Table of electronic permittivity, volume per atom, minimum optical phonon frequency and static permittivity: crystals of space group R3m

For 6 crystals of space group R3m, the electronic permittivity, volume per atom, minimum optical phonon frequency and static permittivity were calculated with PBEsol, using VASP. The values are collected below.

```
crystal	electronic relative permittivity	volume per atom (Å³)	min. optical phonon at Γ (cm⁻¹)	static relative permittivity
LiCSN	2.590	20.31	98.0	4.08
CuTeCN	5.459	22.83	114.3	6.11
AgCNO	3.514	14.58	52.8	6.61
ZnBe3Se4	6.383	18.27	52.6	8.39
KIO3	4.160	17.02	89.9	10.71
Sc2O3	4.726	12.13	137.4	25.61
```

In most cases a crystal whose volume per atom is larger than another's has a static permittivity that is lower. Compare CuTeCN and LiCSN: the volume per atom is 22.83 Å³ for CuTeCN and 20.31 Å³ for LiCSN, while the static permittivity is 6.11 and 4.08. So here the larger volume per atom goes with the higher static permittivity. Averaged over the 3 crystals that contain oxygen, the volume per atom is 14.58 Å³. Over the rest it is 20.47 Å³.